Change in volume per atom and distance to the site's neighbours across a set of point defects in crystals that contain gallium

For 8 point defects in crystals that contain gallium, the table gives the change in volume per atom and distance to the site's neighbours obtained from PBE calculations in VASP.

| crystal | crystal structure | defect | change in volume (%) | mean distance to neighbours (Å) |
|---|---|---|---|---|
| GaIn3Sb4 | Cm | 12.5% S | -1.87 | 2.696 |
| Ga2InSbP2 | P3m1 | Pb-doped, cell of 24 atoms | -1.52 | 2.985 |
| GaInSbAs | R3m | Ti-doped, cell of 28 atoms | -1.00 | 2.594 |
| GaInP2 | P3m1 | Zn-doped, cell of 36 atoms | -0.35 | 2.431 |
| Ga2SbP | P-4m2 | 12.5% Sn | -0.10 | 2.602 |
| Al2Ga2BiAs3 | Pm | 12.5% Cd | 0.97 | 2.689 |
| AlGa5N6 | R3 | Ge-doped, cell of 24 atoms | 1.70 | 1.937 |
| LaYAlGaO6 | R3 | Zn-doped, cell of 40 atoms | 2.01 | 2.052 |

Crystals with a larger change in volume per atom mostly have a smaller distance to the site's neighbours. Compare Al2Ga2BiAs3 with 12.5% Cd and Ti-doped GaInSbAs. Although the change in volume per atom of Al2Ga2BiAs3 with 12.5% Cd is larger (0.97 % against -1.00 %), its distance to the site's neighbours (2.689 Å) is larger than the 2.594 Å of Ti-doped GaInSbAs. Averaged over the 4 crystals that contain antimony, the distance to the site's neighbours comes to 2.719 Å. For the others the mean is 2.277 Å. The largest distance to the site's neighbours in the table belongs to Pb-doped Ga2InSbP2 (2.985 Å), the smallest to Ge-doped AlGa5N6 (1.937 Å).